## Elastic constant C12, elastic constant C11, density and volume per atom in a set of crystals of two elements

We used MACE 0.3.16 with MACE-MPA-0 to calculate the elastic constant C12, elastic constant C11, density and volume per atom of 15 crystals of two elements. The table shows what came out.

| crystal | structure | C12 (GPa) | C11 (GPa) | density (g/cm³) | volume per atom (Å³) |
|---|---|---|---|---|---|
| NbIr3 | Cu3Au type | 259 | 607.5 | 18.282 | 15.20 |
| Cu2Ir | I4/mmm | 124 | 262.5 | 13.648 | 12.95 |
| Mo3Ge | Pm-3n | 190 | 425.5 | 9.765 | 15.32 |
| InMo | CsCl type | 183 | 161.4 | 9.379 | 18.66 |
| MoAs | I4_1md | 171 | 310.8 | 8.925 | 15.90 |
| CoNi2 | CdI2 type | 143 | 371.1 | 8.899 | 10.97 |
| Pd2Si | antifluorite | 104 | 203.8 | 8.496 | 15.70 |
| NdS | rock salt | 24 | 198.7 | 6.148 | 23.81 |
| CdS | rock salt | 50 | 113.3 | 5.749 | 20.87 |
| GeC | zinc blende | 131 | 281.3 | 5.686 | 12.36 |
| Ti2Ni | antifluorite | 90 | 140.1 | 5.269 | 16.22 |
| SiGe11 | P3m1 | 46 | 139.8 | 4.956 | 23.09 |
| Al2Cu | I4/mmm | 88 | 123.0 | 4.456 | 14.60 |
| Sc2O3 | P-3m1 | 150 | 298.6 | 4.069 | 11.26 |
| CsH | rock salt | 6 | 33.7 | 3.479 | 31.96 |

Looking at the elastic constant C11, the two ends are NbIr3 (607.5 GPa) and CsH (33.7 GPa). When we compare the elastic constant C11 with the elastic constant C12, we see that a higher elastic constant C11 usually comes with a higher elastic constant C12. This does not hold for GeC and InMo, though: the elastic constant C11 of GeC is higher (281.3 GPa compared with 161.4 GPa), yet its elastic constant C12 is lower than that of InMo (131 GPa compared with 183 GPa). NdS compared with Al2Cu does not follow the tendency either. With 198.7 GPa against 123.0 GPa, NdS has the higher elastic constant C11, yet NdS has an elastic constant C12 of 24 GPa, which is lower than the 88 GPa we got for Al2Cu.